The table lists the effective electron mass, band gap, effective hole mass and mean nearest-neighbour distance of 9 crystals of two elements. All values were calculated with WC in ABINIT 10.8.3.

| crystal | structure | electron mass (mₑ) | band gap (eV) | hole mass (mₑ) | mean nearest-neighbour distance (Å) |
|---|---|---|---|---|---|
| ZnS | zinc blende | 0.166 | 2.046 | 0.351 | 2.32 |
| CsAu | CsCl type | 0.213 | 0.790 | 0.138 | 3.59 |
| InCl | rock salt | 0.252 | 1.034 | 0.271 | 3.13 |
| NaBr | rock salt | 0.312 | 4.041 | 0.979 | 2.98 |
| TlCl | rock salt | 0.325 | 2.109 | 0.413 | 3.16 |
| MgO | rock salt | 0.344 | 4.614 | 0.845 | 2.11 |
| CdF2 | fluorite | 0.374 | 2.945 | 2.755 | 2.33 |
| KBr | rock salt | 0.376 | 4.361 | 1.308 | 3.29 |
| CsF | rock salt | 0.405 | 5.416 | 1.864 | 2.99 |

A larger effective electron mass usually goes with a larger effective hole mass in this table. Not all pairs follow the trend. CsAu has a larger effective electron mass than ZnS (0.213 mₑ vs. 0.166 mₑ). Its effective hole mass is smaller, though: 0.138 mₑ vs. 0.351 mₑ. Group 1: the 6 crystals that have the rock-salt structure, mean effective electron mass 0.336 mₑ. Group 2: all others, mean effective electron mass 0.251 mₑ. The effective electron mass spans from 0.166 mₑ for ZnS to 0.405 mₑ for CsF. CdF2 and KBr nearly match in effective electron mass (0.374 mₑ, 0.376 mₑ). In effective hole mass they are well apart (2.755 mₑ, 1.308 mₑ).